Calculations with revPBE in ABINIT 10.8.3 gave the mean nearest-neighbour distance and band gap of the 6 crystals of space group P-43m listed here. The mean atomic mass came from the formula alone and needed no calculation.

```
crystal  mean nearest-neighbour distance (Å)  band gap (eV)  mean atomic mass (u)
AlB3N4                                  1.65           3.70                  14.4
Si3C5                                   1.75           1.40                  18.0
Al3BN4                                  1.75           3.41                  18.5
Si5C3                                   2.00           0.00                  22.1
ScAl3N4                                 1.96           3.27                  22.7
GaAl3N4                                 1.92           3.19                  25.8
```

- The band gap ranged from 0.00 eV for Si5C3 to 3.70 eV for AlB3N4.
- A larger band gap mostly went together with a smaller mean nearest-neighbour distance.
- An exception was ScAl3N4: its band gap of 3.27 eV was larger than the 1.40 eV of Si3C5, yet its mean nearest-neighbour distance, 1.96 Å, was larger than that of Si3C5, 1.75 Å.